This entry covers 13 crystals that contain barium. Their bulk modulus, density and shear modulus were calculated with MACE-MPA-0, using MACE.

| crystal | structure | bulk modulus (GPa) | density (g/cm³) | shear modulus (GPa) |
|---|---|---|---|---|
| BaSnSeO2 | P4/mmm | 74.54 | 5.925 | 42.56 |
| CsBaBr3 | Pnma | 12.23 | 3.867 | 5.36 |
| BaSrZr2O6 | Fm-3m | 153.13 | 5.535 | 86.70 |
| BaInAuAs2 | P3m1 | 41.75 | 6.977 | 18.45 |
| Ba2I2O | Ibam | 23.27 | 4.847 | 10.28 |
| BaSrH4 | P4/mmm | 31.79 | 3.374 | 23.43 |
| Ba2AlOsO6 | Fm-3m | 154.86 | 7.637 | 74.22 |
| BaTiS3 | R3m | 55.32 | 4.083 | 18.72 |
| BaLiP | P-62m | 37.89 | 3.787 | 11.21 |
| Ba2CaTa3O9 | P4/mmm | 169.99 | 8.076 | 63.98 |
| Ba2YNbO6 | Fm-3m | 132.60 | 5.853 | 68.31 |
| BaPbO2 | R-3m | 38.70 | 6.354 | 8.46 |
| BaCaAl2Ga6 | C222 | 43.33 | 4.929 | 21.74 |

A higher density usually goes with a higher bulk modulus here. This is a tendency, not a strict rule. Compare BaInAuAs2 with BaSrZr2O6. The density of BaInAuAs2 is higher, at 6.977 g/cm³ versus 5.535 g/cm³. Its bulk modulus, at 41.75 GPa versus 153.13 GPa, is lower all the same. BaPbO2 and BaTiS3 form a further exception. BaPbO2 has the higher density, 6.354 g/cm³ against 4.083 g/cm³, yet its bulk modulus is lower, 38.70 GPa against 55.32 GPa. Split the table into the 7 crystals that contain oxygen and the rest. The mean density is 6.318 g/cm³ for the first group and 4.503 g/cm³ for the second. Of all entries, Ba2CaTa3O9 shows the highest density (8.076 g/cm³). The lowest density belongs to BaSrH4 (3.374 g/cm³).